Table of calculated volume per atom and density: crystals that contain tantalum

The table lists the volume per atom and density of 14 crystals that contain tantalum, calculated with PBEsol in VASP. The mean atomic mass in the table follows from the formula and is not a calculated result.

```
crystal     structure  volume per atom (Å³)  density (g/cm³)  mean atomic mass (u)
Sc2TaVO8          I-4                10.579              5.9                    37
TaSi            I-4m2                16.441             10.6                   105
Ta2Se5           Pmmn                31.010              5.8                   108
Ta3VWC5          Imm2                10.446             13.3                    84
TaNb4N5        I4/mmm                10.517              9.8                    62
TiTaO4         I4_1md                11.141              7.3                    49
TaCo3Ru3Mo      P-4m2                12.762             12.3                    95
Ta3NbAl8         P3m1                15.458              7.6                    71
Hf2TaNbC4        Imma                11.529             12.2                    85
ZrTa3Si4         Pmm2                16.145              9.6                    93
Zr2HfTaO8       I-42m                10.905              8.5                    56
TiTaSi4        P2_1/m                14.289              6.6                    57
TaAgN2           R-3m                12.334             10.7                    79
Ta2Ge2BiSb       P4mm                19.326             12.0                   140
```

Ranking the crystals by volume per atom and by mean atomic mass gives broadly similar orders, with a larger volume per atom usually meaning a higher mean atomic mass. Counter to this tendency, the mean atomic mass of TiTaO4 (49 u) is lower than that of Ta3VWC5 (84 u), even though the volume per atom of TiTaO4 is larger (11.141 Å³ vs 10.446 Å³). Ta3VWC5 marks the lower end of the volume per atom values with 10.446 Å³, and Ta2Se5 the upper end with 31.010 Å³. For Sc2TaVO8 and Ta3VWC5, the mean atomic mass differs clearly (37 u and 84 u), although the volume per atom is nearly the same (10.579 Å³ and 10.446 Å³).